# Calculated density, mean nearest-neighbour distance and minimum direct gap for crystals of three elements

Listed below are the density, mean nearest-neighbour distance and minimum direct gap of 18 crystals of three elements. The values were calculated with tblite 0.8.0 at the GFN1-xTB level.

| crystal | structure | density (g/cm³) | mean nearest-neighbour distance (Å) | minimum direct gap (eV) |
|---|---|---|---|---|
| W2SeS3 | R3m | 8.698 | 2.436 | 1.7 |
| Ag2IBr | C2/m | 6.483 | 2.940 | 1.7 |
| LiAg3Br4 | C2/m | 5.748 | 2.783 | 2.0 |
| Cu5AgI6 | Pm | 5.362 | 2.691 | 2.6 |
| B4As3N | Pmm2 | 5.222 | 1.829 | 1.4 |
| B4BiP3 | Amm2 | 5.189 | 2.021 | 0.7 |
| HfSi3C4 | Amm2 | 5.178 | 1.953 | 1.3 |
| Si4PbC5 | Cm | 5.167 | 1.945 | 2.1 |
| GeSnC14 | Imm2 | 5.003 | 1.599 | 1.2 |
| Si3SnC4 | Amm2 | 4.460 | 1.930 | 1.8 |
| ZrSi2N4 | I-42d | 4.259 | 1.809 | 1.5 |
| B2AsP | R3m | 4.232 | 2.000 | 2.9 |
| TiSi2N4 | Cc | 3.652 | 1.763 | 1.1 |
| Si4GeC5 | Imm2 | 3.550 | 1.940 | 2.2 |
| B8PN7 | Pm | 3.373 | 1.585 | 4.2 |
| TiSi5C6 | P31m | 3.168 | 1.932 | 1.1 |
| B5P3N2 | Imm2 | 3.116 | 1.726 | 2.3 |
| Si9SnC2 | P3 | 3.007 | 2.059 | 0.8 |

A clear connection between minimum direct gap and mean nearest-neighbour distance cannot be established from these data. The largest minimum direct gap is found for B8PN7 (4.2 eV), the smallest for B4BiP3 (0.7 eV). A mean minimum direct gap of 2.5 eV is found for the 4 crystals that contain phosphorus, and of 1.6 eV for the others.